**A table of distance to the site's neighbours, maximum gap near the Fermi level and change in volume per atom for bromine-doped crystals**

Each row is one of 11 bromine-doped crystals, with its distance to the site's neighbours, maximum gap near the Fermi level and change in volume per atom as calculated with r2SCAN+D3(BJ)-ATM in the unnamed plane-wave code.

| crystal | crystal structure | defect | mean distance to neighbours (Å) | max. gap near the Fermi level (eV) | change in volume (%) |
|---|---|---|---|---|---|
| CdCu2GeS4 | Pmn2_1 | Br-doped, cell of 32 atoms | 2.650 | 0.24 | 2.4 |
| Sb2Te2Se | R-3m | Br-doped, cell of 35 atoms | 3.110 | 0.28 | 0.4 |
| AlCdBiTe | R3m | Br-doped, cell of 28 atoms | 2.909 | 0.37 | 1.1 |
| Mo2Te3Se | P3m1 | Br-doped, cell of 24 atoms | 2.660 | 0.56 | 0.8 |
| Cu2AgPS4 | Pmn2_1 | Br-doped, cell of 32 atoms | 2.633 | 0.83 | 2.8 |
| Zr3Se4S2 | R3 | Br-doped, cell of 36 atoms | 2.846 | 0.89 | 0.4 |
| MoSeS | R3m | Br-doped, −3% biaxial strain in the (0001) plane, cell of 36 atoms | 2.589 | 1.14 | 0.8 |
| In2Si2O7 | C2/m | Br-doped, cell of 44 atoms | 2.255 | 3.20 | 4.4 |
| SiO2 | I-42d | Br-doped, cell of 24 atoms | 2.420 | 3.33 | 8.6 |
| La2O3 | P-3m1 | Br-doped, cell of 45 atoms | 2.831 | 3.83 | 3.8 |
| AlN | wurtzite | Br-doped, cell of 72 atoms | 2.446 | 4.38 | 2.8 |

Nothing in the table has a distance to the site's neighbours above that of Br-doped Sb2Te2Se, 3.110 Å, or below that of Br-doped In2Si2O7, 2.255 Å. Broadly, crystals with a larger change in volume per atom have a smaller distance to the site's neighbours, though not every pair follows this. One exception is Br-doped La2O3 against Br-doped MoSeS: Br-doped La2O3 has the larger change in volume per atom (3.8 % against 0.8 %), yet its distance to the site's neighbours is larger, 2.831 Å against 2.589 Å. The 3 crystals that contain tellurium have a mean distance to the site's neighbours of 2.893 Å, and the rest a mean of 2.584 Å.